Here I collect 10 crystals of space group Imm2 and give their longitudinal speed of sound and bulk modulus, each calculated with PBEsol using VASP 6.6.1.

```
crystal    longitudinal speed of sound (km/s)  bulk modulus (GPa)
In2Se2S                                 2.864               23.79
AlIn2Sb3                                3.838               46.36
Hg3TeSeS                                2.945               50.11
GaIn2AsP2                               4.823               67.68
TaNbBi2                                 3.852              125.01
AlGaInN3                                7.081              172.47
TaNbAs2                                 5.515              184.18
B3P2N                                  12.092              207.49
FeCoPt                                  4.974              229.17
Ta2AlRhO8                               6.862              237.93
```

The longitudinal speed of sound ranges from 2.864 km/s for In2Se2S to 12.092 km/s for B3P2N. Crystals with a higher longitudinal speed of sound mostly have a higher bulk modulus as well. The tendency does not hold for AlGaInN3 and FeCoPt. The longitudinal speed of sound of AlGaInN3 is 7.081 km/s and that of FeCoPt is 4.974 km/s, but the bulk modulus of AlGaInN3, 172.47 GPa, is lower than the 229.17 GPa of FeCoPt.